**Calculated density of states near the Fermi level and work function for films with (001) faces**

The density of states near the Fermi level and work function of 18 films with (001) faces were calculated with LDA in GPAW and are gathered in the table that follows. Structural relaxation was done separately, with PBE, prior to the calculations reported here.

| crystal | crystal structure | film | DOS within 0.2 eV of the Fermi level (states/eV per atom) | work function (eV) |
|---|---|---|---|---|
| Ti2AlRu2Si(001) | – | 7 Å, Al at the surface | 0.849 | 3.93 |
| TiB(001) | Pnma | 9.1 Å | 0.760 | 3.90 |
| KFeSe2(001) | C2/c | 7.8 Å | 0.822 | 4.55 |
| VC(001) | rock salt | 18.8 Å | 0.568 | 4.63 |
| CdSb4(001) | P2_1/c | 13.6 Å | 0.141 | 4.72 |
| AlGaSn(001) | – | 9 Å, Sn at the surface | 0.508 | 4.18 |
| Ta2NbC3(001) | Immm | 9.5 Å | 0.419 | 4.37 |
| PdSbTe(001) | P2_13 | 13.3 Å | 0.456 | 4.91 |
| NiSi(001) | – | 8 Å, Si at the surface | 0.528 | 4.75 |
| MoGe2(001) | – | 12 Å, Ge at the surface | 0.672 | 4.67 |
| NaIn(001) | Fd-3m | 7.4 Å | 0.656 | 3.26 |
| Ta2NbSi3Ge3(001) | C2 | 6.7 Å | 0.792 | 4.55 |
| TiSi(001) | Pnma | 10.0 Å | 0.883 | 4.29 |
| VPt2(001) | Immm | 16.9 Å | 1.059 | 5.58 |
| Al3Cu2Ag(001) | – | 13 Å, Ag at the surface | 0.306 | 4.44 |
| AlNi2Sn(001) | – | 10 Å, Sn at the surface | 0.548 | 4.41 |
| Ta2C(001) | Fd-3m | 8.8 Å | 0.691 | 4.30 |
| Ag(001) | fcc | 8.3 Å | 0.283 | 4.60 |

The density of states near the Fermi level ranges from 0.141 states/eV per atom for CdSb4(001) to 1.059 states/eV per atom for VPt2(001). Within this table there is no discernible connection between the density of states near the Fermi level and the work function. The 3 crystals that contain titanium have a mean density of states near the Fermi level of 0.831 states/eV per atom, while the remaining ones average 0.563 states/eV per atom.